Using SIESTA with WC, we calculated the formation energy, mean nearest-neighbour distance and density of 18 crystals that contain selenium. Here are the numbers.

```
crystal	structure	formation energy (eV/atom)	mean nearest-neighbour distance (Å)	density (g/cm³)
Zn3Be2Se2S3	R3m	-0.7239	2.2740	4.169
Zn3HgSeS3	P3m1	-0.6134	2.3798	5.427
Zn4HgSe2S3	Cm	-0.6154	2.3853	5.413
AlCuSe2	I-42d	-0.5740	2.4251	4.694
MgCd2SeS2	I-4m2	-0.8927	2.5197	4.283
Mg3ZnSe4	P3m1	-1.0884	2.5375	3.662
Zn5CdTe3Se3	P3m1	-0.3866	2.5470	5.457
Zn5HgTe3Se3	P3m1	-0.3520	2.5520	5.882
Zn2SeS	R-3m	-0.5354	2.5678	5.783
KNi2Se2	I4/mmm	-0.4999	2.5686	5.352
ZrPtSn2Se8	C2/m	-0.5784	2.6172	6.189
Mg7Te5SeS	Cm	-0.9696	2.6611	3.541
Sc2GeTe2Se2	Imm2	-1.0242	2.7097	5.294
MgHg2Se2S	P3m1	-0.6886	2.7352	8.077
Sc2GeTe2Se2	I-4m2	-1.0342	2.7771	5.306
Ge5Sn2Se7	C2/m	-0.3323	2.7972	5.719
InAgSe2	R-3m	-0.3499	2.8086	7.131
GeBi2Te2Se2	I-4m2	-0.0927	2.9377	6.976
```

The formation energy and the density mostly move together here. A crystal with a higher formation energy usually also has a higher density. One exception is Zn5CdTe3Se3 compared with MgHg2Se2S: Zn5CdTe3Se3 has the higher formation energy of the two (-0.3866 eV/atom against -0.6886 eV/atom), yet its density is lower (5.457 g/cm³ against 8.077 g/cm³). The density is highest for MgHg2Se2S (8.077 g/cm³) and lowest for Mg7Te5SeS (3.541 g/cm³).